Band gap, maximum zone-centre phonon frequency without LO shift and minimum optical phonon frequency for a set of crystals of space group C2/m

This table covers 8 crystals of space group C2/m. The columns give band gap, maximum zone-centre phonon frequency without LO shift and minimum optical phonon frequency, calculated with LDA using SIESTA 5.4.2. The mean atomic mass is not a result of the calculations. It follows from the formula.

```
crystal   band gap (eV)  mean atomic mass (u)  max. phonon at Γ, no LO shift (cm⁻¹)  min. optical phonon at Γ (cm⁻¹)
TaIr5             0.000                 190.3                                 184.9                              123
GaAlSb2           0.000                  85.1                                 258.0                               43
GaBSb2            0.000                  81.0                                 272.9                               69
TiSn2S6           0.000                  53.1                                 349.7                             −108
Li5SbO5           2.786                  21.5                                 678.6                              153
Li5TaO5           3.749                  26.9                                 760.5                              118
SrW2O6            1.168                  61.3                                 784.1                              112
Hf2In2O7          2.525                  63.5                                 931.5                              −33
```

Averaged over the 4 crystals that contain oxygen, the band gap is 2.557 eV. The remaining crystals give 0.000 eV. Where the maximum zone-centre phonon frequency without LO shift is higher, the band gap is usually larger too.

The tendency does not hold for SrW2O6 and Li5SbO5. SrW2O6 has a higher maximum zone-centre phonon frequency without LO shift (784.1 cm⁻¹ vs. 678.6 cm⁻¹). Its band gap is nonetheless smaller (1.168 eV vs. 2.786 eV). Hf2In2O7 and Li5TaO5 form one more exception. Hf2In2O7 has the higher maximum zone-centre phonon frequency without LO shift of the two, 931.5 cm⁻¹ against 760.5 cm⁻¹. Its band gap is smaller all the same, 2.525 eV against 3.749 eV.

The table lists imaginary phonon frequencies as negative numbers. Any such value means this form of the structure is not stable.